**Densities calculated for crystals that contain germanium**

We calculated the densities of 13 crystals that contain germanium with Tersoff, using LAMMPS 22 Jul 2025, and collect the results in the table below. The column for the mean atomic mass contains values derived from the chemical formulae, not from the calculations.

```
crystal         mean atomic mass (u)  density (g/cm³)
Si7Ge9 (P3m1)                   53.1            4.116
Si11Ge (P-4m2)                  31.8            2.609
Si5Ge (Pmma)                    35.5            2.885
Si5Ge3 (P3m1)                   44.8            3.550
SiGe (Pmma)                     50.4            3.930
SiGe7 (Pmm2)                    67.1            4.998
Si3Ge5 (R3m)                    55.9            4.299
SiGe3 (P3m1)                    61.5            4.655
SiGe7 (P3m1)                    67.1            4.999
SiGe (P3m1)                     50.4            3.930
SiGe7 (R3)                      67.1            5.400
Si7Ge3 (Imm2)                   41.4            3.314
Si5Ge7 (P3m1)                   54.1            4.178
```

The density ranges from 2.609 g/cm³ for Si11Ge to 5.400 g/cm³ for SiGe7 (R3). A higher density is, for most of the crystals, accompanied by a higher mean atomic mass. The relation used throughout is that density is the mean atomic mass divided by the volume per atom, where a mass in u and a volume in Å³ give g/cm³ after multiplication by 1.6605.